For 15 crystals that contain aluminium, the formation energy and minimum direct gap were calculated with PBEsol in the unnamed plane-wave code. The values are collected in the following table.

\begin{tabular}{lrrr}
\hline
crystal & structure & formation energy (eV/atom) & minimum direct gap (eV) \\
\hline
Al2GeO4F2 & Pnma & -2.828 & 4.23 \\
Li3Al2GaO6 & C2/m & -2.538 & 5.43 \\
Li2AlGaO4 & C2/m & -2.412 & 5.04 \\
ScAlBN3 & P3m1 & -1.009 & 2.68 \\
Al2In2S5O & C2 & -0.991 & 0.73 \\
Sc2Al2Ga2InN7 & Imm2 & -0.874 & 1.43 \\
Sc4AlGaIn4N10 & Pm & -0.840 & 1.73 \\
Al2Ga5InN8 & P-42m & -0.702 & 1.79 \\
Al7AsP6 & Cm & -0.556 & 1.66 \\
Al2Cu2Te3S & C2 & -0.401 & 0.99 \\
AlGa2As3 & P3m1 & -0.353 & 0.73 \\
Al3In2As3P2 & R3m & -0.343 & 0.83 \\
Al2In3SbP4 & Cm & -0.264 & 0.77 \\
Al7Sb6As & R3m & -0.150 & 0.43 \\
Al5In3Sb8 & Cm & -0.095 & 0.68 \\
\hline
\end{tabular}

The minimum direct gap and the formation energy tend to move in opposite directions: where the minimum direct gap is larger, the formation energy is mostly lower. The comparison of Al7AsP6 with Al2In2S5O departs from the trend: the minimum direct gap is 1.66 eV for Al7AsP6 and 0.73 eV for Al2In2S5O, but the formation energy is −0.556 eV/atom and −0.991 eV/atom, so Al7AsP6 has the higher value.